In this example we look at 7 crystals that contain boron. For each of them the table gives the minimum direct gap and electronic permittivity, all calculated with r2SCAN+D4 using the unnamed code.

| crystal | structure | minimum direct gap (eV) | electronic relative permittivity |
|---|---|---|---|
| BN | wurtzite | 9.03 | 4.5 |
| SiBPN4 | R3 | 5.24 | 3.6 |
| Al3BN4 | P-43m | 3.98 | 4.5 |
| CuBC4N4 | P-43m | 3.61 | 3.1 |
| Al3BP4 | P-43m | 1.53 | 8.3 |
| Al3BAs4 | P-43m | 1.44 | 9.3 |
| Ga2BP3 | Imm2 | 1.42 | 9.7 |

Reading down the column, we find that the minimum direct gap is largest for BN, at 9.03 eV, and smallest for Ga2BP3, at 1.42 eV. There is a clear inverse trend between the electronic permittivity and the minimum direct gap. On the whole, the crystals with a higher electronic permittivity show a smaller minimum direct gap.

Not every pair follows the trend, however. BN has a higher electronic permittivity than CuBC4N4, with 4.5 compared with 3.1, but its minimum direct gap of 9.03 eV is larger than the 3.61 eV of CuBC4N4. Averaged over the 4 crystals that contain nitrogen, the minimum direct gap is 5.46 eV. For all the other crystals, the average is 1.46 eV.